## Crystals that contain gallium: band gap and bulk modulus

Calculated values of band gap and bulk modulus for 15 crystals that contain gallium are collected in the table. The calculations used HSE06 in the unnamed code.

```
crystal             band gap (eV)  bulk modulus (GPa)
LiGaSe2 (I-42d)               3.2                  39
AlGaCu2O4 (R-3m)              2.9                 176
Mg2GaAgSe4 (I-42m)            2.5                  51
CaMgGaAgSe4 (I-4)             2.4                  45
LiGa2AgSe4 (I-4)              2.3                  46
GaN (rock salt)               1.9                 251
ZnGaCuS3 (Cm)                 1.8                  76
Sc4GaN5 (R-3m)                1.4                 221
GaIn4N5 (R-3m)                1.3                 200
GaTe (rock salt)              0.0                  54
GaAs (rock salt)              0.0                  84
BaMgGa3 (I-4m2)               0.0                  45
GaSb (rock salt)              0.0                  63
HfZn3AlGa2 (C2/m)             0.0                  82
GaPd5P (P4/mmm)               0.0                 179
```

At the top of the range, GaN reaches a bulk modulus of 251 GPa. At the bottom stands LiGaSe2 with 39 GPa. Across the table, the band gap and the bulk modulus vary without a clear connection. Taking the 3 crystals that contain nitrogen as one group, their mean bulk modulus is 224 GPa, against 78 GPa for the rest.